The band gaps of crystals that contain oxygen

The table below holds 7 crystals that contain oxygen. Its columns give the band gaps. The values come from calculations with PBE in SIESTA 5.4.2. Before these calculations, all structures had been relaxed with PBEsol. Mean atomic mass needs no calculation of the crystal. The formula fixes it.

| crystal | band gap (eV) | mean atomic mass (u) |
|---|---|---|
| Lu4Y2O9 (R3) | 4.194 | 68 |
| La2ScAlO6 (R-3) | 4.421 | 45 |
| TiWO5 (Pmn2_1) | 0.855 | 45 |
| ScZr2AgO6 (I-42m) | 2.012 | 43 |
| SrCaZr2O6 (P4/mmm) | 3.270 | 41 |
| Nb2VMoO8 (Cmm2) | 0.000 | 38 |
| LaMg2NbO6 (Fm-3m) | 0.295 | 38 |

The mean atomic mass and the band gap tend to go together. A higher mean atomic mass mostly comes with a larger band gap. One exception is TiWO5 against SrCaZr2O6. TiWO5 has the higher mean atomic mass (45 u against 41 u). Yet its band gap is smaller: 0.855 eV against 3.270 eV.

Calculations of this kind do not show whether all of these crystals can be made. Some of them exist only on paper.